Exercise: band gaps for crystals that contain iodine

The band gaps of 6 crystals that contain iodine were calculated with RPBE+D3. The program was GPAW 26.7.0. The results are in the table. The crystal structures were relaxed beforehand with PBE+D3(BJ). The mean atomic mass needs no calculation of the crystal. The formula is enough.

| crystal | mean atomic mass (u) | band gap (eV) |
|---|---|---|
| BiIO (P4/nmm) | 117 | 1.6 |
| GaSbI3Cl3 (P3) | 85 | 1.8 |
| InSbI3Cl3 (P3) | 90 | 2.1 |
| BiSbI3Cl3 (P3) | 102 | 2.2 |
| PbI2 (P6_3mc) | 154 | 2.3 |
| SbAsI3Cl3 (P3) | 85 | 2.5 |

Of all the crystals, SbAsI3Cl3 has the largest band gap. It is 2.5 eV. At the other end stands BiIO, with 1.6 eV. Sort the crystals by mean atomic mass. The band gap then rises and falls without a clear trend.

Keep in mind that RPBE+D3 usually gives band gaps smaller than the measured values.